**Aluminium vacancies: calculated outward shift of the neighbours and maximum shift of a host atom**

For 6 aluminium vacancies we collect here the outward shift of the neighbours and maximum shift of a host atom, obtained from calculations with PBEsol in ABINIT.

| crystal | crystal structure | defect | mean outward shift of neighbours (Å) | max. shift of a host atom (Å) |
|---|---|---|---|---|
| AlB2P3 | P3m1 | Al vacancy, cell of 23 atoms | -0.3 | 0.406 |
| Al2BP3 | P3m1 | Al vacancy (site 1 of 2), cell of 23 atoms | -0.2 | 0.293 |
| LiAl | I4_1/amd | Al vacancy, −0.75% biaxial strain in the (001) plane, cell of 31 atoms | -0.2 | 0.389 |
| YAl2 | cubic Laves | Al vacancy, cell of 23 atoms | 0.0 | 0.039 |
| MgAlB4 | Immm | Al vacancy, cell of 23 atoms | 0.0 | 0.041 |
| AlN | wurtzite | Al vacancy, cell of 35 atoms | 0.2 | 0.211 |

Crystals with a larger outward shift of the neighbours mostly show a smaller maximum shift of a host atom, even if a few do not follow this pattern. Compare the Al vacancy in AlN with the Al vacancy in YAl2. Although the Al vacancy in AlN has the larger outward shift of the neighbours (0.2 Å versus 0.0 Å), its maximum shift of a host atom of 0.211 Å is larger than that of the Al vacancy in YAl2, which is 0.039 Å. The maximum shift of a host atom is largest for the Al vacancy in AlB2P3 (0.406 Å) and smallest for the Al vacancy in YAl2 (0.039 Å).